# Data on formation energy and lattice parameter c for crystals of space group P-6m2 that contain sulfur

Calculations with PBE+D3 in SIESTA give the formation energy and lattice parameter c of 6 crystals of space group P-6m2 that contain sulfur, collected in the table.

\begin{tabular}{lrr}
\hline
crystal & formation energy (eV/atom) & c (Å) \\
\hline
In2SeS & -0.602 & 16.452 \\
Ga2SeS & -0.682 & 15.833 \\
GaInS2 & -0.691 & 15.886 \\
Al2SeS & -0.846 & 16.270 \\
Ca3Se2S & -2.190 & 20.987 \\
Ba3Se2S & -2.242 & 23.431 \\
\hline
\end{tabular}

A higher formation energy mostly goes with a smaller lattice parameter c. Compared with GaInS2, In2SeS has a higher formation energy, −0.602 eV/atom against −0.691 eV/atom, and nevertheless a larger lattice parameter c, 16.452 Å against 15.886 Å. Going down the group for the varied element, the lattice parameter c changes direction along the way (Al2SeS 16.270 Å, Ga2SeS 15.833 Å, In2SeS 16.452 Å).